### Molybdenum vacancies: defect formation energy and density of states near the Fermi level

For 13 molybdenum vacancies, the table gives the defect formation energy and density of states near the Fermi level that LDA calculations in VASP 6.6.1 yield.

\begin{tabular}{lrrrr}
\hline
crystal & crystal structure & defect & defect formation energy (eV) & DOS within 0.4 eV of the Fermi level (states/eV per atom) \\
\hline
MoSiGe & I4mm & Mo vacancy, cell of 26 atoms & 3.165 & 0.176 \\
WMoB4 & R3m & Mo vacancy, cell of 23 atoms & 3.385 & 0.270 \\
WMoN2 & P3m1 & Mo vacancy (site 2 of 2), cell of 31 atoms & 0.181 & 0.351 \\
TaWMo3P5 & P3m1 & Mo vacancy (site 1 of 3), cell of 29 atoms & 2.531 & 0.367 \\
WMo3N4 & P-6m2 & Mo vacancy (site 2 of 2), cell of 31 atoms & 0.271 & 0.378 \\
MoN & P6\_3/mmc & Mo vacancy (site 2 of 2), cell of 31 atoms & 0.564 & 0.385 \\
HfMoCN & P3m1 & Mo vacancy, cell of 35 atoms & 5.513 & 0.386 \\
TaWMoP3 & P3m1 & Mo vacancy, cell of 23 atoms & 2.500 & 0.388 \\
Zr2NbMoN4 & Pmm2 & Mo vacancy, cell of 31 atoms & 0.788 & 0.392 \\
TiMoN2 & P-3m1 & Mo vacancy, cell of 35 atoms & 2.866 & 0.406 \\
W2MoN3 & P-6m2 & Mo vacancy, cell of 23 atoms & -0.639 & 0.442 \\
Mo3Si & Pm-3n & Mo vacancy, cell of 31 atoms & 1.961 & 0.510 \\
TiMo & Cmmm & Mo vacancy, cell of 31 atoms & 2.998 & 1.136 \\
\hline
\end{tabular}

Of all entries, the Mo vacancy in TiMo has the highest density of states near the Fermi level, at 1.136 states/eV per atom, and the Mo vacancy in MoSiGe the lowest density of states near the Fermi level, at 0.176 states/eV per atom. We find no clear pattern between the defect formation energy and the density of states near the Fermi level in these crystals.